The table lists 8 crystals that contain oxygen. For each one it gives the effective electron mass and density. All values were calculated with RPBE in Quantum ESPRESSO.

| crystal | structure | electron mass (mₑ) | density (g/cm³) |
|---|---|---|---|
| YScAl2O6 | R32 | 3.47 | 4.6 |
| ScAlO3 | R-3c | 2.15 | 4.0 |
| HfTi3O8 | C222 | 0.77 | 4.9 |
| SrTi2PbO6 | Fm-3m | 0.67 | 6.4 |
| ZrGeO4 | I-4m2 | 0.65 | 4.8 |
| BaZrO3 | cubic perovskite | 0.53 | 5.9 |
| Sc2CdO4 | spinel | 0.37 | 4.6 |
| MgZnAl4O8 | F-43m | 0.36 | 3.9 |

- Knowing the density of a crystal in this table does not help you guess its effective electron mass.
- The density spans from 3.9 g/cm³ for MgZnAl4O8 to 6.4 g/cm³ for SrTi2PbO6.
- Of the crystals listed, 3 contain aluminium. Their density averages 4.2 g/cm³, against 5.3 g/cm³ for the others.